## Crystals of space group P-4m2 that contain nitrogen compared by minimum optical phonon frequency, maximum zone-centre phonon frequency without LO shift and volume per atom

For 13 crystals of space group P-4m2 that contain nitrogen, minimum optical phonon frequency, maximum zone-centre phonon frequency without LO shift and volume per atom were calculated with SevenNet-l3i5 in SevenNet and are tabulated below. Mean atomic masses are taken from the formulas rather than computed.

```
crystal    min. optical phonon at Γ (cm⁻¹)  max. phonon at Γ, no LO shift (cm⁻¹)  mean atomic mass (u)  volume per atom (Å³)
Bi2I2NCl                           -217.02                                   282                 120.2                 28.89
Y2I2NCl                            -210.70                                   292                  80.2                 26.19
In4Sb3N                              31.61                                   313                 104.8                 29.92
KNaZrN2                              73.43                                   519                  36.3                 20.08
Cu2NF                               -70.70                                   539                  40.0                 12.02
GaSbN2                              125.32                                   559                  54.9                 14.74
LiAgSnN2                            -54.61                                   573                  52.3                 14.49
HfTiN2F2                           -143.23                                   595                  48.7                 11.02
GaInN2                              146.90                                   595                  53.1                 13.82
ScGaN2                              182.51                                   614                  35.7                 13.25
Ga3InN4                             107.92                                   639                  47.5                 12.77
AlGaIn2N4                            96.74                                   663                  47.8                 13.46
GaAlN2                              245.15                                   703                  31.2                 11.16
```

Extremes of minimum optical phonon frequency: GaAlN2 at 245.15 cm⁻¹ and Bi2I2NCl at -217.02 cm⁻¹. Crystals with a higher maximum zone-centre phonon frequency without LO shift mostly have a higher minimum optical phonon frequency as well.

Compared with KNaZrN2, HfTiN2F2 has a higher maximum zone-centre phonon frequency without LO shift, 595 cm⁻¹ against 519 cm⁻¹, but a lower minimum optical phonon frequency, -143.23 cm⁻¹ against 73.43 cm⁻¹. The trend also fails for AlGaIn2N4 versus GaInN2, where the higher maximum zone-centre phonon frequency without LO shift of AlGaIn2N4 (663 cm⁻¹ vs. 595 cm⁻¹) is accompanied by a lower minimum optical phonon frequency (96.74 cm⁻¹ vs. 146.90 cm⁻¹). The 6 crystals that contain gallium have a mean minimum optical phonon frequency of 150.76 cm⁻¹, against -84.46 cm⁻¹ for the rest. Where the phonon table shows a negative frequency, the mode is imaginary and the structure is unstable in this form.